**Elastic constant C11, elastic constant C44 and transverse speed of sound for a set of crystals of space group I-42d**

The table lists the elastic constant C11, elastic constant C44 and transverse speed of sound of 8 crystals of space group I-42d, calculated with PET-OMAD-S in UPET.

| crystal | C11 (GPa) | C44 (GPa) | transverse speed of sound (km/s) |
|---|---|---|---|
| ZnSiP2 | 138.64 | 69 | 3.9 |
| GaAlAs2 | 97.92 | 48 | 2.9 |
| MgGeP2 | 101.36 | 41 | 3.2 |
| ZnSiSb2 | 79.03 | 40 | 2.4 |
| InAlSb2 | 67.13 | 31 | 2.2 |
| LiInS2 | 48.12 | 23 | 2.1 |
| GaAgTe2 | 61.87 | 23 | 1.7 |
| LiInTe2 | 36.46 | 16 | 1.6 |

Where the elastic constant C11 is higher, the transverse speed of sound tends to be higher as well. The tendency does not hold for GaAgTe2 against LiInS2. With an elastic constant C11 of 61.87 GPa against 48.12 GPa, GaAgTe2 still has a transverse speed of sound of 1.7 km/s, which is lower than the 2.1 km/s of LiInS2.